## Table of bulk modulus, volume per atom, elastic constant C13 and Young's modulus for crystals of space group I4/mmm

Calculated values of bulk modulus, volume per atom, elastic constant C13 and Young's modulus are given for 10 crystals of space group I4/mmm. All calculations were carried out in CP2K at the PBEsol level.

```
crystal    bulk modulus (GPa)  volume per atom (Å³)  C13 (GPa)  Young's modulus (GPa)
Cs5Sr2Bi3               13.00                 51.05       7.65                   19.1
SnPb4Se5                51.31                 28.82      10.69                   74.1
K5Sr2Bi3                15.13                 43.88       9.20                   23.1
Sr4Sb2O                 43.61                 30.48      22.62                   72.3
Bi2TeO2                 77.44                 20.73      49.45                   93.9
Bi2SeO2                 83.07                 19.03      44.60                   91.1
TiAl3                  107.96                 15.73      45.53                  212.8
LiHf2                   45.88                 20.82      38.30                   74.1
Li3Cl2F                 32.60                 14.20      18.50                   57.1
Si                      82.98                 21.42      42.66                  118.2
```

The highest Young's modulus in the table is found for TiAl3 (212.8 GPa), the lowest for Cs5Sr2Bi3 (19.1 GPa). For most crystals in the table, a higher Young's modulus is accompanied by a higher bulk modulus. Against this tendency, the bulk modulus of Bi2TeO2 (77.44 GPa) is lower than that of Bi2SeO2 (83.07 GPa), even though the Young's modulus of Bi2TeO2 (93.9 GPa) is higher than that of Bi2SeO2 (91.1 GPa). A mean Young's modulus of 38.2 GPa is obtained for the 3 crystals that contain strontium, compared with 103.0 GPa for the others.